Below you will find 15 crystals of space group R3m that contain tellurium. Their band gap, formation energy and lattice parameter a were calculated with PBE, and SIESTA was the program used. Keep in mind that the mean atomic mass needs no calculation of this kind, since the formula already fixes it.

| crystal | band gap (eV) | formation energy (eV/atom) | mean atomic mass (u) | a (Å) |
|---|---|---|---|---|
| Hg4Te2SeS | 0.000 | −0.278 | 146.07 | 4.4681 |
| SnPbTeS | 0.310 | −0.448 | 121.39 | 4.4116 |
| ZnCd4Te3S2 | 0.173 | −0.468 | 96.19 | 4.4319 |
| Zn3HgTe4 | 0.278 | −0.289 | 113.39 | 4.5054 |
| Mg5TeSeS3 | 1.236 | −1.261 | 42.43 | 4.2077 |
| HgCdTe2 | 0.000 | −0.321 | 142.05 | 4.7015 |
| Zn4Te2SeS | 0.512 | −0.515 | 78.47 | 4.1558 |
| ZnCd7Te4S4 | 0.000 | −0.484 | 93.18 | 4.3569 |
| SnPbTeSe | 0.342 | −0.457 | 133.12 | 4.4913 |
| TiZnTeC | 0.000 | 0.262 | 63.21 | 3.7629 |
| Cd3HgTe4 | 0.195 | −0.367 | 131.03 | 4.7166 |
| ZnCd4TeSe4 | 0.000 | −0.565 | 95.85 | 4.4044 |
| LaInTeS | 1.103 | −1.326 | 103.35 | 4.4580 |
| Mn4Te2SeS | 0.000 | −0.218 | 73.25 | 4.2536 |
| SnPb6Te6Se | 0.678 | −0.441 | 157.61 | 4.6103 |

The largest lattice parameter a belongs to Cd3HgTe4, at 4.7166 Å. At the other end sits TiZnTeC, whose lattice parameter a of 3.7629 Å is the smallest in the table. One trend stands out: when the mean atomic mass is higher, the lattice parameter a is in most cases larger too. Not every pair follows it. Compare Hg4Te2SeS and Cd3HgTe4: the mean atomic mass of Hg4Te2SeS is 146.07 u, that of Cd3HgTe4 is 131.03 u, but for the lattice parameter a we find 4.4681 Å for Hg4Te2SeS and 4.7166 Å for Cd3HgTe4, so the lattice parameter a of Hg4Te2SeS is smaller. Another counterexample comes from SnPbTeS and LaInTeS. If you look at the mean atomic mass, SnPbTeS has the higher value (121.39 u against 103.35 u). Now look at the lattice parameter a. Here SnPbTeS has 4.4116 Å and LaInTeS has 4.4580 Å, so the lattice parameter a of SnPbTeS is smaller than that of LaInTeS. If we average separately, the 4 crystals that contain mercury reach a mean lattice parameter a of 4.5979 Å, and the rest reach 4.3222 Å.